Band gap and mean nearest-neighbour distance across crystals that contain oxygen

Let's look at 6 crystals that contain oxygen. We use VASP 6.6.1 with PBE to calculate their band gap and mean nearest-neighbour distance, and the table sums them up.

\begin{tabular}{lrr}
\hline
crystal & band gap (eV) & mean nearest-neighbour distance (Å) \\
\hline
Sr2RuS2O2 (Imm2) & 0.000 & 2.3164 \\
CuBiO2 (P4mm) & 0.000 & 2.1309 \\
Na2OsO4 (P-62m) & 0.191 & 2.0442 \\
RbKNb2O6 (Pma2) & 1.641 & 2.0828 \\
KNaSb2O6 (R3) & 2.585 & 2.1107 \\
LaYAl2O6 (P4/mmm) & 3.143 & 2.0257 \\
\hline
\end{tabular}

Sr2RuS2O2 has the largest mean nearest-neighbour distance in the table, 2.3164 Å, and LaYAl2O6 has the smallest, 2.0257 Å. If we compare any two crystals, the one with the larger mean nearest-neighbour distance most often has the smaller band gap. One exception shows up with KNaSb2O6 and Na2OsO4: KNaSb2O6 has the larger mean nearest-neighbour distance (2.1107 Å against 2.0442 Å), and still its band gap is larger, 2.585 eV against 0.191 eV.